### Table of change in volume per atom and distance to the site's neighbours: zinc-doped crystals

Below are the change in volume per atom and distance to the site's neighbours for 12 zinc-doped crystals. All values are my own calculations, done with GFN1-xTB in tblite 0.8.0.

| crystal | crystal structure | defect | change in volume (%) | mean distance to neighbours (Å) |
|---|---|---|---|---|
| Sc2Ga5InN8 | P-42m | Zn-doped, cell of 32 atoms | 5.71 | 2.16 |
| BAs | zinc blende | Zn-doped, cell of 32 atoms | 3.97 | 2.27 |
| BP | wurtzite | Zn-doped, cell of 72 atoms | 2.02 | 2.23 |
| AlAs | zinc blende | Zn-doped, cell of 32 atoms | 0.92 | 2.54 |
| Al4As3P | P-43m | Zn-doped, cell of 32 atoms | 0.85 | 2.54 |
| AlP | wurtzite | Zn-doped, cell of 36 atoms | 0.65 | 2.55 |
| GaAs | I-4m2 | Zn-doped, −3% biaxial strain in the (001) plane, cell of 32 atoms | 0.24 | 2.50 |
| GaAlAs2 | R3m | Zn-doped, cell of 28 atoms | 0.19 | 2.54 |
| Ga3As2P | P3m1 | Zn-doped, cell of 24 atoms | 0.17 | 2.54 |
| Al4Ga3As7 | R3m | Zn-doped, cell of 42 atoms | 0.04 | 2.53 |
| Rh | fcc | Zn-doped, cell of 27 atoms | −0.20 | 2.68 |
| Nb | bcc | Zn-doped, cell of 32 atoms | −1.23 | 2.94 |

- As a rule in this table, a larger distance to the site's neighbours goes together with a smaller change in volume per atom.
- I note Zn-doped AlP against Zn-doped Al4Ga3As7 as an exception: the distance to the site's neighbours is 2.55 Å vs. 2.53 Å, so the distance to the site's neighbours of Zn-doped AlP is larger, while its change in volume per atom, 0.65 %, is larger than the 0.04 % I get for Zn-doped Al4Ga3As7.
- The distance to the site's neighbours ranges from 2.16 Å for Zn-doped Sc2Ga5InN8 to 2.94 Å for Zn-doped Nb.